Fermi velocity and c-axis Drude plasma energy of crystals of space group P6/mmm

Calculated values (LDA, VASP 6.6.1) of the Fermi velocity and c-axis Drude plasma energy are listed for 7 crystals of space group P6/mmm.

```json
[
  {"crystal": "TaB2", "mean Fermi velocity (×10⁵ m/s)": 9.1, "c-axis Drude plasma energy (eV)": 9.500},
  {"crystal": "MgB2", "mean Fermi velocity (×10⁵ m/s)": 8.5, "c-axis Drude plasma energy (eV)": 6.895},
  {"crystal": "TaC2", "mean Fermi velocity (×10⁵ m/s)": 8.0, "c-axis Drude plasma energy (eV)": 10.313},
  {"crystal": "TaP2", "mean Fermi velocity (×10⁵ m/s)": 7.1, "c-axis Drude plasma energy (eV)": 9.827},
  {"crystal": "LaCu2", "mean Fermi velocity (×10⁵ m/s)": 5.5, "c-axis Drude plasma energy (eV)": 4.412},
  {"crystal": "VB2", "mean Fermi velocity (×10⁵ m/s)": 5.1, "c-axis Drude plasma energy (eV)": 6.764},
  {"crystal": "Ti", "mean Fermi velocity (×10⁵ m/s)": 2.4, "c-axis Drude plasma energy (eV)": 3.648}
]
```

In most cases, the crystal with the higher Fermi velocity also has the higher c-axis Drude plasma energy. TaB2 and TaC2 go against this. TaB2 has the higher Fermi velocity (9.1 ×10⁵ m/s against 8.0 ×10⁵ m/s), yet its c-axis Drude plasma energy is lower: 9.500 eV against 10.313 eV. TaC2 has the highest c-axis Drude plasma energy in the table, 10.313 eV, and Ti the lowest, 3.648 eV.